## Crystals that contain hafnium compared by transverse speed of sound and shear modulus

Using LDA in GPAW, we computed the transverse speed of sound and shear modulus of 14 crystals that contain hafnium. The table summarizes what came out.

| crystal | structure | transverse speed of sound (km/s) | shear modulus (GPa) |
|---|---|---|---|
| HfNiSi | half-Heusler | 3.208 | 98.9 |
| HfN | NiAs type | 3.661 | 192.5 |
| HfNiGe | half-Heusler | 2.959 | 95.5 |
| HfGeO4 | I-4m2 | 2.935 | 62.5 |
| HfRhAs | half-Heusler | 2.368 | 62.2 |
| HfPdPb | half-Heusler | 2.086 | 56.8 |
| ZrHfN2 | P4/mmm | 4.008 | 175.6 |
| HfTaC2 | P-3m1 | 3.606 | 173.4 |
| HfO2 | fluorite | 3.346 | 125.5 |
| Zr3HfO8 | C222 | 2.612 | 40.0 |
| HfCu | CsCl type | 1.601 | 32.6 |
| HfCo | CsCl type | 1.941 | 50.9 |
| HfRu | CsCl type | 2.693 | 104.6 |
| HfN | rock salt | 3.521 | 177.8 |

The shear modulus spans a range from 32.6 GPa for HfCu up to 192.5 GPa for HfN (NiAs type). In most rows, a higher transverse speed of sound is paired with a higher shear modulus. Treat this as a tendency, not a rule. When HfNiGe and HfRu are compared, the tendency is reversed: HfNiGe has the higher transverse speed of sound, 2.959 km/s against 2.693 km/s, yet its shear modulus is lower, 95.5 GPa against 104.6 GPa.